## A table of Fermi velocity and density of states near the Fermi level for crystals of space group Pmm2

The table below collects the Fermi velocity and density of states near the Fermi level for 9 crystals of space group Pmm2, computed with PBEsol in GPAW 26.7.0. One column doesn't come from the calculations at all. The mean atomic mass follows directly from each formula.

<table>
<tr><th>crystal</th><th>mean atomic mass (u)</th><th>mean Fermi velocity (×10⁵ m/s)</th><th>DOS within 0.2 eV of the Fermi level (states/eV per atom)</th></tr>
<tr><td>LuYZrTa</td><td>134</td><td>2.53</td><td>1.0</td></tr>
<tr><td>YZrTaV</td><td>103</td><td>2.97</td><td>1.1</td></tr>
<tr><td>Ti2PdPt</td><td>99</td><td>3.16</td><td>1.1</td></tr>
<tr><td>NbWC2</td><td>75</td><td>3.70</td><td>0.6</td></tr>
<tr><td>ScTaAlGa</td><td>81</td><td>3.90</td><td>0.6</td></tr>
<tr><td>ZnPbAsI</td><td>119</td><td>3.99</td><td>0.3</td></tr>
<tr><td>TaVSi2</td><td>72</td><td>4.32</td><td>0.5</td></tr>
<tr><td>TiWSi2</td><td>72</td><td>5.96</td><td>0.4</td></tr>
<tr><td>Au3Sb</td><td>178</td><td>8.84</td><td>0.3</td></tr>
</table>

Of all the crystals here, Au3Sb gives the highest Fermi velocity, 8.84 ×10⁵ m/s, and LuYZrTa the lowest Fermi velocity, 2.53 ×10⁵ m/s. On the whole, density of states near the Fermi level and Fermi velocity pull in opposite directions, in the sense that crystals whose density of states near the Fermi level is higher mostly have a lower Fermi velocity. Take Ti2PdPt and LuYZrTa, though. The density of states near the Fermi level of Ti2PdPt is higher, 1.1 states/eV per atom to 1.0 states/eV per atom, but its Fermi velocity, at 3.16 ×10⁵ m/s, is higher than the 2.53 ×10⁵ m/s of LuYZrTa. Averaging the Fermi velocity over the 4 crystals that contain tantalum gives 3.43 ×10⁵ m/s. Over the others it gives 5.13 ×10⁵ m/s.